The table below lists the band gap and ionisation energy of 9 films with (001) faces, calculated with HSEsol in VASP. The crystal structures were relaxed beforehand with r2SCAN, a different method from the one used for these calculations.

```
crystal      crystal structure    film  band gap (eV)  ionisation energy (eV)
Ta2O5(001)                C2/c   8.0 Å           4.39                    9.49
BeO(001)              P4_2/mnm   8.1 Å           7.01                    8.29
TiO2(001)                 Pnma  18.1 Å           4.10                    7.67
ScGaO3(001)               Pnma  10.0 Å           4.41                    7.49
CaTiO3(001)               Pnma   5.3 Å           4.50                    7.05
YWN3(001)                 C2/c  11.6 Å           2.57                    6.28
YbS(001)             rock salt   8.5 Å           3.04                    5.60
MgTe(001)            rock salt   9.0 Å           1.14                    5.52
MgZnO2(001)           I4_1/amd   6.4 Å           2.82                    5.51
```

As a tendency, a crystal with a larger band gap also has a higher ionisation energy. Not every pair fits. Take CaTiO3(001) (band gap 4.50 eV, ionisation energy 7.05 eV) and Ta2O5(001) (band gap 4.39 eV, ionisation energy 9.49 eV): CaTiO3(001) has the larger band gap, yet its ionisation energy is lower. Averaged over the 6 crystals that contain oxygen, the band gap comes to 4.54 eV. The other crystals average 2.25 eV. With 7.01 eV, the band gap of BeO(001) is the largest in this table. The band gap of MgTe(001), 1.14 eV, is the smallest. Compare Ta2O5(001) and ScGaO3(001). Their band gap is almost equal, at 4.39 eV and 4.41 eV, while the ionisation energy is 9.49 eV for Ta2O5(001) and 7.49 eV for ScGaO3(001).